### The band gap, effective hole mass and effective electron mass of crystals of three elements

The following table holds results for 13 crystals of three elements, namely their band gap, effective hole mass and effective electron mass. These were computed with LDA in PySCF 2.15.1. Before these calculations, the structures had been relaxed with a different method, rev-vdW-DF2. The mean atomic mass in the table is not a result of the calculations. It follows directly from the chemical formula.

<table>
<tr><th>crystal</th><th>structure</th><th>band gap (eV)</th><th>hole mass (mₑ)</th><th>electron mass (mₑ)</th><th>mean atomic mass (u)</th></tr>
<tr><td>PtBrCl</td><td>Cc</td><td>0.355</td><td>1.336</td><td>0.6</td><td>103.5</td></tr>
<tr><td>Sc4GeTe7</td><td>P-3m1</td><td>0.372</td><td>0.382</td><td>0.6</td><td>95.5</td></tr>
<tr><td>LiPO2</td><td>P4mm</td><td>0.392</td><td>0.815</td><td>0.6</td><td>17.5</td></tr>
<tr><td>GeSnSe2</td><td>P2_1/m</td><td>0.438</td><td>0.228</td><td>0.2</td><td>87.3</td></tr>
<tr><td>Ge3SnSe4</td><td>Pm</td><td>0.503</td><td>0.347</td><td>0.2</td><td>81.6</td></tr>
<tr><td>Mo4Te7S</td><td>Cm</td><td>0.509</td><td>1.987</td><td>0.6</td><td>109.1</td></tr>
<tr><td>Ge8Se7S</td><td>Cm</td><td>0.646</td><td>0.352</td><td>0.2</td><td>72.9</td></tr>
<tr><td>W2TeSe3</td><td>P-3m1</td><td>0.666</td><td>0.938</td><td>0.6</td><td>122.0</td></tr>
<tr><td>W3Te5S</td><td>Cm</td><td>0.765</td><td>1.077</td><td>0.9</td><td>135.7</td></tr>
<tr><td>PbSnS2</td><td>P2_1/m</td><td>0.783</td><td>0.304</td><td>0.2</td><td>97.5</td></tr>
<tr><td>Ge3Sn5O8</td><td>Cm</td><td>1.305</td><td>1.592</td><td>0.4</td><td>58.7</td></tr>
<tr><td>CdSnCl4</td><td>C2/m</td><td>2.704</td><td>1.619</td><td>0.6</td><td>62.2</td></tr>
<tr><td>BaSnCl4</td><td>R-3m</td><td>3.482</td><td>2.062</td><td>0.7</td><td>66.3</td></tr>
</table>

Of the crystals in the table, BaSnCl4 has the largest effective hole mass, at 2.062 mₑ, and GeSnSe2 has the smallest, at 0.228 mₑ. Across most of the table, the crystals with a larger effective electron mass are also the ones with a larger effective hole mass. Mo4Te7S and W3Te5S are one counterexample. The effective electron mass of W3Te5S (0.9 mₑ) is larger than that of Mo4Te7S (0.6 mₑ), but the effective hole mass of W3Te5S (1.077 mₑ) is smaller than that of Mo4Te7S (1.987 mₑ). If only the 3 crystals that contain chlorine are considered, the mean effective hole mass is 1.672 mₑ. The remaining crystals give a mean of 0.802 mₑ.